A comparison of formation energy and bulk modulus among crystals of three elements

The table below lists the formation energy and bulk modulus of 11 crystals of three elements, all calculated with SevenNet-l3i5+D3(BJ) in SevenNet 0.13.0.

```
crystal           formation energy (eV/atom)  bulk modulus (GPa)
La5AlO9 (R3)                         −3.4067              101.16
Ba2Hf7Se16 (R-3)                     −1.3720               61.70
CdGeCl6 (R3)                         −1.0208               13.85
SiSn3O8 (C2/m)                       −1.9264              195.70
GaIn2Sb3 (Cc)                        −0.0551               41.63
GeSn3O8 (P2/m)                       −1.7116              189.10
ZrHfCl8 (P2)                         −1.9301               12.12
Al2CO (Ima2)                         −1.2258              173.63
ScInN2 (C2/m)                        −0.9555              191.64
SnPbBr6 (P312)                       −0.9685               10.32
KNa3Se2 (P-4m2)                      −1.0849               24.67
```

The formation energy and the bulk modulus do not appear to be related in any consistent way for these crystals. Taking the 4 crystals that contain oxygen as one group, their mean bulk modulus comes to 164.90 GPa, against 50.85 GPa for all other crystals in the table. ScInN2 and SnPbBr6 have almost the same formation energy, −0.9555 eV/atom and −0.9685 eV/atom, yet their values of the bulk modulus differ clearly, at 191.64 GPa and 10.32 GPa.